## Table of bulk modulus and shear modulus for crystals of space group Pmmm that contain copper

The following values of bulk modulus and shear modulus were obtained from MACE-MPA-0 calculations in MACE for 13 crystals of space group Pmmm that contain copper.

\begin{tabular}{lrr}
\hline
crystal & bulk modulus (GPa) & shear modulus (GPa) \\
\hline
BaSrCuO3 & 88.42 & 45.95 \\
Al7NiCu4 & 102.50 & 50.86 \\
InCuAu2 & 105.01 & 17.03 \\
Ti2AlCu & 115.58 & 48.46 \\
NiCuPd4Sn2 & 133.63 & 51.11 \\
NiCuPdSn & 135.66 & 54.57 \\
Al6Cu5Ir & 137.54 & 35.12 \\
Ni7Cu4PdSn4 & 142.13 & 58.51 \\
TaGaNi3Cu3 & 154.53 & 56.12 \\
CoNiCu2 & 156.77 & 68.28 \\
MgZnCu2O4 & 171.34 & 47.92 \\
Co3Cu & 181.32 & 89.01 \\
Ta2CuAu & 191.27 & 59.63 \\
\hline
\end{tabular}

Of all crystals listed, Co3Cu has the highest shear modulus (89.01 GPa), while InCuAu2 has the lowest (17.03 GPa). The table shows a tendency for the shear modulus to be higher in crystals whose bulk modulus is higher. An exception is found in Al6Cu5Ir and Al7NiCu4: although the bulk modulus of Al6Cu5Ir is higher (137.54 GPa against 102.50 GPa), its shear modulus is lower than that of Al7NiCu4 (35.12 GPa against 50.86 GPa).